### Distance to the site's neighbours, substitution energy and change in volume per atom of point defects in crystals that contain tantalum

The table lists the distance to the site's neighbours, substitution energy and change in volume per atom of 11 point defects in crystals that contain tantalum, calculated with r2SCAN+D3(BJ) in VASP.

```
crystal	crystal structure	defect	mean distance to neighbours (Å)	substitution energy (eV)	change in volume (%)
TaW3S8	Pmm2	Bi-doped, cell of 24 atoms	2.6294	5.865	5.454
TaWSeS3	P3m1	Bi-doped, cell of 36 atoms	2.9160	2.523	0.928
TaMoSe2S2	P-6m2	Fe-doped, cell of 24 atoms	2.3465	2.510	-2.463
Ta2W2TeS7	P3m1	P-doped, cell of 36 atoms	2.4434	2.246	-0.068
Hf2TaSnS8	P3m1	La-doped, cell of 48 atoms	2.7404	1.910	1.634
TaMo3Se8	P-6m2	Te-doped, cell of 36 atoms	2.7064	0.704	1.035
TaWTeS3	P3m1	V-doped, cell of 24 atoms	2.3940	0.659	-1.327
TaMoS4	P-6m2	Cl-doped, cell of 24 atoms	2.4976	0.609	-0.643
TaS2	R-3m	Nb-doped, cell of 24 atoms	2.4770	-0.026	-0.030
TaMoSe4	P-6m2	Cl-doped, cell of 24 atoms	2.5783	-1.067	-0.661
TaSe2	P6_3/mmc	Sc-doped, cell of 24 atoms	2.6643	-1.251	2.073
```

Of all entries, Bi-doped TaWSeS3 has the largest distance to the site's neighbours, at 2.9160 Å, and Fe-doped TaMoSe2S2 the smallest, at 2.3465 Å. The tendency is clear but not strict: a larger distance to the site's neighbours usually means a larger change in volume per atom.

Bi-doped TaWSeS3 goes against this: its distance to the site's neighbours is larger than that of Bi-doped TaW3S8 (2.9160 Å against 2.6294 Å), yet its change in volume per atom is smaller (0.928 % against 5.454 %). Likewise, Cl-doped TaMoSe4 and P-doped Ta2W2TeS7 do not follow the trend. Of the two, Cl-doped TaMoSe4 has the larger distance to the site's neighbours (2.5783 Å against 2.4434 Å), while its change in volume per atom, -0.661 %, is smaller than the -0.068 % of P-doped Ta2W2TeS7. The defects are neutral, and their energies refer to atoms exchanged with the pure elements.